Using Quantum ESPRESSO 7.5 at the PBE level, we computed the volume per atom and density of 10 crystals that contain antimony. The table collects these results. The mean atomic mass is included for comparison. It is taken from the formula and does not depend on the calculations.

```
crystal      structure  volume per atom (Å³)  mean atomic mass (u)  density (g/cm³)
B4Sb3P           P-43m                  16.5                  54.9             5.54
AlGaSbN             Pc                  18.6                  58.1             5.18
Ga7SbAs2P4         R3m                  22.9                  63.1             4.58
Ga5SbP4           Imm2                  22.5                  59.4             4.39
SrZnSbF         P4/nmm                  22.3                  73.4             5.46
AlIn2Sb2P        I-4m2                  30.8                  88.5             4.78
TiZnSb2            R3m                  30.3                  89.2             4.89
Ba2Mn2BiSb3       I4mm                  31.1                 119.8             6.40
Ga2SbP           P-4m2                  25.2                  73.0             4.81
GeSb2Se4         I-4m2                  26.7                  90.3             5.61
```

Crystals with a larger volume per atom mostly have a higher mean atomic mass as well, although this is a tendency rather than a strict rule. Compare Ga7SbAs2P4 with SrZnSbF. Although Ga7SbAs2P4 has the larger volume per atom of the two (22.9 Å³ against 22.3 Å³), its mean atomic mass of 63.1 u is lower than the 73.4 u of SrZnSbF.